We report the maximum gap near the Fermi level, change in volume per atom, maximum atomic spin moment and distance to the site's neighbours of 13 point defects in crystals that contain oxygen. Every value results from a calculation with PBE in VASP.

```
crystal,crystal structure,defect,max. gap near the Fermi level (eV),change in volume (%),max. spin moment of an atom (μB),mean distance to neighbours (Å)
Cr2SiO4,Fddd,"B-doped, cell of 28 atoms",0.60,-5.62,3.540,1.5109
ZnGeO3,R-3,25% Cr,1.15,-0.30,2.023,1.9345
GePbB2O6,R-3,"In-doped, cell of 40 atoms",1.71,-1.36,0.435,2.5258
SnSiO4,P2_1,"N-doped, cell of 24 atoms",1.74,-3.24,0.545,1.7815
ScTaPb2O6,Amm2,"Al-doped, cell of 30 atoms",1.88,-0.33,0.200,1.8418
Mg2SiGeO6,R3,"Bi-doped, cell of 40 atoms",2.18,3.64,0.173,2.2090
ZrTiO4,I-4m2,"Sb-doped, cell of 30 atoms",2.32,2.72,0.199,2.1046
V2Zn3O8,Cmce,"Ga-doped, cell of 26 atoms",2.66,-0.70,0.271,2.0335
ZrP2O7,Pa-3,"Cl-doped, cell of 40 atoms",2.73,0.79,0.236,2.2145
CsLiSO4,P6_3,"Ba-doped, cell of 28 atoms",3.73,-0.31,0.083,3.0531
Al2SiO5,Pnma,"Zn-doped, cell of 32 atoms",4.51,2.64,0.123,2.0700
HfO2,P4_2/nmc,"La-doped, +0.75% biaxial strain in the (001) plane, cell of 24 atoms",4.59,4.79,0.098,2.4046
SiO2,C2/c,"Al-doped, cell of 24 atoms",5.32,4.27,0.180,1.7492
```

The largest maximum gap near the Fermi level belongs to Al-doped SiO2 (5.32 eV) and the smallest maximum gap near the Fermi level to B-doped Cr2SiO4 (0.60 eV). A larger maximum atomic spin moment mostly goes with a smaller maximum gap near the Fermi level in this set. Cl-doped ZrP2O7 and Bi-doped Mg2SiGeO6 illustrate a departure: the maximum atomic spin moment is 0.236 μB for Cl-doped ZrP2O7 and 0.173 μB for Bi-doped Mg2SiGeO6, but the maximum gap near the Fermi level of Cl-doped ZrP2O7 (2.73 eV) is larger than that of Bi-doped Mg2SiGeO6 (2.18 eV). We find a further counterexample in Al-doped SiO2 and Ba-doped CsLiSO4. With 0.180 μB, Al-doped SiO2 has the larger maximum atomic spin moment, while Ba-doped CsLiSO4 reaches 0.083 μB. The maximum gap near the Fermi level of Al-doped SiO2, however, is larger, at 5.32 eV compared with 3.73 eV for Ba-doped CsLiSO4. The 3 crystals that contain germanium have a mean maximum gap near the Fermi level of 1.68 eV, and the remaining ones a mean maximum gap near the Fermi level of 3.01 eV.